I used the unnamed code with PBEsol to calculate the electron mean free path at 300 K, elastic constant C44 and basal-plane phonon-limited resistivity at 300 K of the 10 crystals that contain nitrogen in this table.

| crystal | structure | electron mean free path at 300 K (nm) | C44 (GPa) | basal-plane phonon-limited resistivity at 300 K (μΩ cm) |
|---|---|---|---|---|
| HfNbN2 | P6_3/mmc | 2.2 | 131.34 | 60 |
| Mo2N | P-31m | 2.4 | 177.56 | 46 |
| Nb2V2CN3 | P3m1 | 3.2 | 235.25 | 34 |
| TaW2N3 | P-62m | 3.9 | 150.93 | 21 |
| Hf4CN2 | I4/mmm | 3.9 | 130.79 | 33 |
| Zr2HfTiN4 | P4/mmm | 4.0 | 129.30 | 17 |
| Ti3AlN2 | P6_3/mmc | 4.1 | 145.34 | 51 |
| Ti3TaAl2N2 | P3m1 | 6.7 | 141.25 | 18 |
| Ti2AlN | P6_3/mmc | 8.7 | 135.47 | 17 |
| ZrNb3N4 | P-6m2 | 12.9 | 179.64 | 17 |

Of all entries, Nb2V2CN3 comes out with the highest elastic constant C44 (235.25 GPa). The lowest elastic constant C44 is that of Zr2HfTiN4, at 129.30 GPa. There is no clear tendency linking elastic constant C44 and basal-plane phonon-limited resistivity at 300 K among these entries. Mean elastic constant C44: 182.08 GPa for the 3 crystals that contain niobium, 144.38 GPa for the others. For Mo2N I get an elastic constant C44 of 177.56 GPa and for ZrNb3N4 one of 179.64 GPa, so nearly the same. Their basal-plane phonon-limited resistivities at 300 K, 46 μΩ cm and 17 μΩ cm, are clearly apart.